With PBE+U in VASP, the elastic constant C12, effective electron mass and elastic constant C11 were calculated for 6 crystals that contain oxygen. The table collects the results. No calculation is needed for the mean atomic mass, which follows from the formula alone.

| crystal | structure | C12 (GPa) | electron mass (mₑ) | mean atomic mass (u) | C11 (GPa) |
|---|---|---|---|---|---|
| GeCO4 | F-43m | 140 | 0.53 | 25 | 168.6 |
| Cu2O | Pn-3m | 93 | 0.66 | 48 | 104.9 |
| BaTiSO2 | P4/mmm | 136 | 0.46 | 50 | 212.0 |
| Ce3ZrO8 | P4/mmm | 179 | 3.20 | 53 | 295.0 |
| TiSnPb2O6 | Fm-3m | 104 | 0.31 | 68 | 266.1 |
| HfSnO3 | cubic perovskite | 89 | 0.25 | 69 | 324.9 |

- At the top end of the effective electron mass range stands Ce3ZrO8 with 3.20 mₑ. The bottom end is HfSnO3 with 0.25 mₑ.
- Across the table, a higher elastic constant C12 is mostly found in crystals whose effective electron mass is larger.
- Not every pair follows this. Cu2O has a larger effective electron mass than BaTiSO2, 0.66 mₑ against 0.46 mₑ, yet its elastic constant C12 is lower: 93 GPa against 136 GPa.